### Computed lattice parameter a, Young's modulus and lattice parameter b for crystals of space group P1 that contain chlorine

The table below lists the lattice parameter a, Young's modulus and lattice parameter b of 8 crystals of space group P1 that contain chlorine, all calculated with PET-OMat-S+D3(BJ) in UPET 0.3.1.

| crystal | a (Å) | Young's modulus (GPa) | b (Å) |
|---|---|---|---|
| Mg2Zn2Br3Cl5 | 6.360 | 31.1 | 7.3038 |
| Cd4AsPCl2 | 8.142 | 20.8 | 8.3130 |
| TaNbBr5Cl3 | 6.964 | 20.4 | 7.0187 |
| Rb2Au2ICl5 | 7.069 | 13.9 | 7.1113 |
| YTaBr7Cl | 6.496 | 13.1 | 6.5433 |
| YTaBr2Cl6 | 6.328 | 12.5 | 6.3677 |
| YTaBr5Cl3 | 6.473 | 12.4 | 6.4993 |
| Rb2Au2I3Cl3 | 7.312 | 8.9 | 7.4094 |

The lattice parameter a and the lattice parameter b tend to rise together: where the lattice parameter a is larger, the lattice parameter b is mostly larger too. The tendency does not hold for every pair. TaNbBr5Cl3 has the larger lattice parameter a (6.964 Å against 6.360 Å for Mg2Zn2Br3Cl5), yet its lattice parameter b of 7.0187 Å is smaller than that of Mg2Zn2Br3Cl5, at 7.3038 Å. At one end of the range stands Cd4AsPCl2, whose lattice parameter b of 8.3130 Å is the largest in the table, and at the other end YTaBr2Cl6, with 6.3677 Å.